Overview of crystals that contain molybdenum with calculated basal-plane product of resistivity and mean free path, density of states near the Fermi level and basal-plane Drude plasma energy

We calculate the basal-plane product of resistivity and mean free path, density of states near the Fermi level and basal-plane Drude plasma energy of 13 crystals that contain molybdenum with PBEsol, using the unnamed plane-wave code, and collect the values in the table below.

<table>
<tr><th>crystal</th><th>basal-plane product of resistivity and mean free path (×10⁻¹⁶ Ω m²)</th><th>DOS within 0.2 eV of the Fermi level (states/eV per atom)</th><th>basal-plane Drude plasma energy (eV)</th></tr>
<tr><td>NbAlMo2 (P4/mmm)</td><td>16.4</td><td>0.85</td><td>3.6</td></tr>
<tr><td>Mo2N (rutile)</td><td>13.5</td><td>0.70</td><td>3.6</td></tr>
<tr><td>Ta2MoN3 (P-62m)</td><td>13.5</td><td>0.60</td><td>3.7</td></tr>
<tr><td>TiAl2Mo (I4/mmm)</td><td>12.3</td><td>0.59</td><td>4.4</td></tr>
<tr><td>Al3Mo2 (I4/mmm)</td><td>11.4</td><td>0.55</td><td>4.5</td></tr>
<tr><td>VMoC (P3m1)</td><td>10.5</td><td>0.47</td><td>4.9</td></tr>
<tr><td>TaMoC2 (P-6m2)</td><td>8.4</td><td>0.51</td><td>5.2</td></tr>
<tr><td>WMoN (I4_1md)</td><td>8.0</td><td>0.64</td><td>5.4</td></tr>
<tr><td>W2Mo (P-3m1)</td><td>7.4</td><td>0.50</td><td>7.9</td></tr>
<tr><td>W2MoN3 (P-6m2)</td><td>6.1</td><td>0.52</td><td>7.1</td></tr>
<tr><td>RuMoN (P4/nmm)</td><td>5.5</td><td>0.67</td><td>6.6</td></tr>
<tr><td>RuMo2 (I4/mmm)</td><td>4.4</td><td>1.25</td><td>7.7</td></tr>
<tr><td>Ru2WMo (P4/mmm)</td><td>4.0</td><td>1.01</td><td>9.1</td></tr>
</table>

NbAlMo2 has the largest basal-plane product of resistivity and mean free path in the table, at 16.4 ×10⁻¹⁶ Ω m², and Ru2WMo the smallest, at 4.0 ×10⁻¹⁶ Ω m². A larger basal-plane product of resistivity and mean free path tends to go with a lower basal-plane Drude plasma energy in this table.

W2Mo departs from this tendency: its basal-plane product of resistivity and mean free path is larger than that of RuMoN (7.4 ×10⁻¹⁶ Ω m² against 5.5 ×10⁻¹⁶ Ω m²), yet its basal-plane Drude plasma energy is higher (7.9 eV against 6.6 eV). For the 3 crystals that contain ruthenium, the mean basal-plane product of resistivity and mean free path comes to 4.6 ×10⁻¹⁶ Ω m². The remaining crystals average 10.8 ×10⁻¹⁶ Ω m².